# Calculated distance to the site's neighbours and change in volume per atom for point defects in crystals that contain arsenic

For 10 point defects in crystals that contain arsenic, the table gives the distance to the site's neighbours and change in volume per atom as calculated with WC using GPAW.

| crystal | crystal structure | defect | mean distance to neighbours (Å) | change in volume (%) |
|---|---|---|---|---|
| AlInAs2 | P-3m1 | 25% Sn | 3.077 | 6.733 |
| KHgAs | P6_3/mmc | 25% Sn | 2.706 | 4.756 |
| Ga2InAs2P | P3m1 | 25% Se | 2.680 | 2.318 |
| Ga2AsP | R3m | 25% S | 2.479 | 1.683 |
| Ga2CuAsS2 | I-4m2 | In-doped, cell of 30 atoms | 2.534 | 1.436 |
| Ga3AlAs4 | P-42m | Ge-doped, −1.2% biaxial strain in the (001) plane, cell of 32 atoms | 2.498 | 0.745 |
| InAs | R-3m | 25% Sn, +0.8% biaxial strain in the (111) plane | 2.839 | 0.525 |
| Ga4As3P | Pm | 16.7% Ge | 2.434 | 0.119 |
| Al2SbAs | P3m1 | 16.7% Zn | 2.485 | -0.893 |
| Ga3In3As5P | Pmm2 | Si-doped, cell of 24 atoms | 2.375 | -1.469 |

The largest change in volume per atom is found for AlInAs2 with 25% Sn and the smallest for Si-doped Ga3In3As5P, with 6.733 % and -1.469 %. Crystals with a larger distance to the site's neighbours tend to have a larger change in volume per atom, though not in every case. InAs with 25% Sn runs against this: its distance to the site's neighbours is larger than that of Ga2AsP with 25% S (2.839 Å against 2.479 Å), yet its change in volume per atom is smaller (0.525 % against 1.683 %).